**Effective electron mass, band gap and effective hole mass of crystals of two elements**

Here we collect 12 crystals of two elements together with their effective electron mass, band gap and effective hole mass. Every value was calculated with PBEsol, using VASP.

| crystal | electron mass (mₑ) | band gap (eV) | hole mass (mₑ) |
|---|---|---|---|
| BeO (P4_2/mnm) | 0.6 | 7.1 | 1.2 |
| RbCl (CsCl type) | 0.4 | 4.9 | 1.4 |
| BeS (zinc blende) | 0.4 | 2.9 | 0.5 |
| Na2S (Pnma) | 0.2 | 2.1 | 0.7 |
| Ba2S3 (I4_1md) | 0.6 | 1.5 | 1.1 |
| SrSe (CsCl type) | 0.4 | 1.2 | 0.3 |
| LiS (P6_3/mmc) | 0.5 | 1.0 | 0.8 |
| WS3 (P4/ncc) | 0.4 | 0.9 | 1.6 |
| AgCl (rock salt) | 0.3 | 0.7 | 0.6 |
| SrSi2 (Pnma) | 0.3 | 0.5 | 0.3 |
| Na3P (P6_3/mmc) | 0.1 | 0.4 | 0.2 |
| SiGe2 (Imma) | 0.2 | 0.3 | 0.1 |

There is a tendency for the effective electron mass and the effective hole mass to rise together: crystals with a larger effective electron mass usually have a larger effective hole mass. SrSe and Na2S go against this. Although SrSe has the larger effective electron mass of the two (0.4 mₑ and 0.2 mₑ), its effective hole mass of 0.3 mₑ is smaller than the 0.7 mₑ of Na2S. Likewise, Ba2S3 has a larger effective electron mass than WS3 (0.6 mₑ and 0.4 mₑ), while its effective hole mass is smaller: 1.1 mₑ for Ba2S3 and 1.6 mₑ for WS3. The effective hole mass ranges from 0.1 mₑ for SiGe2 up to 1.6 mₑ for WS3.